**Crystals of two elements and their minimum direct gap and refractive index**

For 8 crystals of two elements, we compute the minimum direct gap and refractive index with r2SCAN+D4, using the unnamed code, and collect the results in the table below. We first relax all structures with r2SCAN and then carry out the calculations on them. The formula of each crystal fixes its mean atomic mass, so this column is not a result of the calculations.

```
crystal,structure,mean atomic mass (u),minimum direct gap (eV),long-wavelength refractive index
Ga2Te5,I4/m,111.06,1.4,3.476
Ga2S3,Cc,47.13,2.3,2.337
CdS,R3m,72.23,1.6,2.334
ZnS,P6_3mc,48.72,2.7,2.328
ZnS,R3m,48.72,2.8,2.322
Lu2O3,C2/m,79.59,4.4,2.038
Ga2O3,R-3c,37.49,3.8,2.002
Al2O3,C2/m,20.39,5.9,1.732
```

Crystals with a higher refractive index tend to have a smaller minimum direct gap. Ga2S3 does not follow this trend. Its refractive index is higher than that of CdS (2.337 against 2.334), but its minimum direct gap is larger (2.3 eV against 1.6 eV). If we split the table, the 3 crystals that contain oxygen reach a mean refractive index of 1.924, and the rest reach 2.559. Ga2Te5 has the highest refractive index in the table (3.476), and Al2O3 has the lowest refractive index (1.732).